Volume per atom and minimum direct gap across a set of crystals that contain oxygen

What follows is a table of 10 crystals that contain oxygen together with their volume per atom and minimum direct gap. The values are not measured but calculated, using HSE06 as implemented in VASP.

```
crystal                    volume per atom (Å³)  minimum direct gap (eV)
HfSiO4 (F-43m)                           22.766                      6.4
LiO (P4_2/mnm)                            9.710                      5.9
TiSiO4 (P2_1)                            18.126                      5.4
TaNb3Ga4O16 (C2)                         10.582                      5.0
Ta2O5 (C2/c)                             12.020                      4.9
HfCdO3 (R-3)                             13.136                      4.7
LaInO3 (cubic perovskite)                14.091                      4.5
SiO2 (fluorite)                           7.643                      3.6
AlO (Immm)                               12.547                      3.3
Bi2TeO2 (I4/mmm)                         20.047                      1.7
```

As far as this set of crystals is concerned, the volume per atom gives no clear indication of the minimum direct gap. Among these crystals the minimum direct gap is largest for HfSiO4, at 6.4 eV, and smallest for Bi2TeO2, at 1.7 eV.